## Selenium-doped crystals compared by distance to the site's neighbours, substitution energy and change in volume per atom

For 6 selenium-doped crystals, the distance to the site's neighbours, substitution energy and change in volume per atom were calculated with PET-OMAD-S using UPET 0.3.1, and the results are collected below.

| crystal | crystal structure | defect | mean distance to neighbours (Å) | substitution energy (eV) | change in volume (%) |
|---|---|---|---|---|---|
| In5As3P2 | R3m | Se-doped, cell of 30 atoms | 2.75 | −0.472 | 1.243 |
| ZnS | zinc blende | Se-doped, cell of 32 atoms | 2.42 | 0.366 | 0.943 |
| Ga2SbAs | P3m1 | Se-doped, cell of 36 atoms | 2.61 | −0.136 | 0.682 |
| InP | Imm2 | Se-doped, −1.2% biaxial strain in the (110) plane, cell of 32 atoms | 2.71 | −0.539 | 0.603 |
| PdAs2 | Pa-3 | Se-doped, cell of 24 atoms | 2.51 | −0.217 | 0.404 |
| Cu3TeS3Cl | R3m | Se-doped, cell of 32 atoms | 2.36 | 1.250 | 0.040 |

Crystals with a higher substitution energy mostly have a smaller distance to the site's neighbours. Se-doped In5As3P2 and Se-doped InP go against this: Se-doped In5As3P2 has a substitution energy of −0.472 eV and Se-doped InP one of −0.539 eV, but the distance to the site's neighbours is 2.75 Å for Se-doped In5As3P2 and 2.71 Å for Se-doped InP, so that of Se-doped In5As3P2 is larger. All defects here are neutral. Their energies refer to atoms exchanged with the pure elements.